### Crystals that contain antimony: formation energy, elastic constant C11, shear modulus and elastic constant C12

Using PBEsol as implemented in GPAW, the formation energy, elastic constant C11, shear modulus and elastic constant C12 of 7 crystals that contain antimony were calculated. The results are shown below.

| crystal | formation energy (eV/atom) | C11 (GPa) | shear modulus (GPa) | C12 (GPa) |
|---|---|---|---|---|
| Cs2CuSbF6 (P4/mmm) | -2.1670 | 94.98 | 13 | 40.26 |
| GaAlSb2 (P-4m2) | -0.1243 | 99.84 | 30 | 22.21 |
| Al4SbAs3 (I-42m) | -0.3392 | 100.04 | 36 | 50.37 |
| AlGa2Sb2As (P3m1) | -0.1704 | 101.75 | 31 | 37.71 |
| Ga2InSbAs2 (P3m1) | -0.1906 | 104.57 | 31 | 38.27 |
| Al2InSbP2 (I-4m2) | -0.2673 | 122.35 | 35 | 29.28 |
| HfFe2MoSb2 (R3m) | -0.3419 | 282.79 | 84 | 111.17 |

At -0.1243 eV/atom, the formation energy of GaAlSb2 is the highest listed here. The lowest value, -2.1670 eV/atom, is that of Cs2CuSbF6. In general, the formation energy tends to be lower where the elastic constant C12 is higher, though not in every case.

Al4SbAs3 goes against this trend. Its elastic constant C12 is higher than that of Cs2CuSbF6, 50.37 GPa against 40.26 GPa. Yet its formation energy is higher, -0.3392 eV/atom against -2.1670 eV/atom. Among the 4 crystals that contain aluminium, the formation energy averages -0.2253 eV/atom, while the others average -0.8998 eV/atom.

These results do not establish that every crystal listed can be made. Some of them are known only from calculations.